# Results for tin-doped crystals: change in volume per atom, maximum gap near the Fermi level and distance to the site's neighbours

Using the unnamed code with HSE06, I obtained the change in volume per atom, maximum gap near the Fermi level and distance to the site's neighbours of 8 tin-doped crystals, listed in the table below.

| crystal | crystal structure | defect | change in volume (%) | max. gap near the Fermi level (eV) | mean distance to neighbours (Å) |
|---|---|---|---|---|---|
| Sr2ZnBiP | P2_1/m | Sn-doped, cell of 30 atoms | -0.17 | 0.6 | 2.66 |
| Zn2AlCuTe4 | I-42m | Sn-doped, cell of 40 atoms | 1.72 | 0.8 | 2.90 |
| Pb3O4 | Pbam | Sn-doped, cell of 28 atoms | -1.51 | 2.0 | 2.10 |
| Ga2TeSe2 | I4_1md | Sn-doped, cell of 40 atoms | 1.46 | 1.3 | 2.78 |
| Sc2O3 | C2/m | Sn-doped, cell of 30 atoms | 1.51 | 4.6 | 2.15 |
| Sc2Se3 | R-3 | Sn-doped, cell of 40 atoms | 0.74 | 0.7 | 2.81 |
| Al2O3 | Pbcn | Sn-doped, cell of 40 atoms | 3.52 | 4.2 | 2.16 |
| SiO2 | P3_221 | Sn-doped, cell of 27 atoms | 4.37 | 6.2 | 1.91 |

As a rule, though with some exceptions, I find a smaller maximum gap near the Fermi level for crystals whose distance to the site's neighbours is larger. For Sn-doped Zn2AlCuTe4 and Sn-doped Sr2ZnBiP, the trend is reversed: Sn-doped Zn2AlCuTe4 has the larger distance to the site's neighbours of the two (2.90 Å and 2.66 Å), but the maximum gap near the Fermi level of Sn-doped Zn2AlCuTe4 (0.8 eV) is larger than that of Sn-doped Sr2ZnBiP (0.6 eV). The mean distance to the site's neighbours is 2.08 Å among the 4 crystals that contain oxygen and 2.79 Å among the others.